The following table holds 9 crystals of space group P-6m2. For each of them the formation energy, Poisson's ratio and longitudinal speed of sound were calculated with PBE, and the program used was CP2K 2026.2.

```json
[
  {"crystal": "LaYAl6", "formation energy (eV/atom)": -0.44, "Poisson's ratio": 0.242, "longitudinal speed of sound (km/s)": 5.65},
  {"crystal": "SrScGeH", "formation energy (eV/atom)": -0.56, "Poisson's ratio": 0.264, "longitudinal speed of sound (km/s)": 4.62},
  {"crystal": "PtRu5", "formation energy (eV/atom)": 0.01, "Poisson's ratio": 0.279, "longitudinal speed of sound (km/s)": 6.09},
  {"crystal": "KSn2AsBr2", "formation energy (eV/atom)": -0.78, "Poisson's ratio": 0.304, "longitudinal speed of sound (km/s)": 3.17},
  {"crystal": "Y4As2Se3", "formation energy (eV/atom)": -1.46, "Poisson's ratio": 0.331, "longitudinal speed of sound (km/s)": 4.16},
  {"crystal": "Y2Te2O", "formation energy (eV/atom)": -1.90, "Poisson's ratio": 0.345, "longitudinal speed of sound (km/s)": 4.04},
  {"crystal": "Y2Te2S", "formation energy (eV/atom)": -1.50, "Poisson's ratio": 0.351, "longitudinal speed of sound (km/s)": 3.92},
  {"crystal": "Y2Te2Se", "formation energy (eV/atom)": -1.38, "Poisson's ratio": 0.365, "longitudinal speed of sound (km/s)": 3.65},
  {"crystal": "Al3Ir", "formation energy (eV/atom)": -0.28, "Poisson's ratio": 0.366, "longitudinal speed of sound (km/s)": 4.63}
]
```

Crystals with a higher formation energy mostly have a higher longitudinal speed of sound as well. One exception: KSn2AsBr2 has a higher formation energy than Y2Te2O (-0.78 eV/atom against -1.90 eV/atom), while its longitudinal speed of sound is lower (3.17 km/s against 4.04 km/s). Along Y2Te2O 4.04 km/s, Y2Te2S 3.92 km/s, Y2Te2Se 3.65 km/s, where a single element moves down its group, the longitudinal speed of sound decreases steadily. Averaged over the 3 crystals that contain tellurium, the longitudinal speed of sound is 3.87 km/s, compared with 4.72 km/s for the remaining crystals.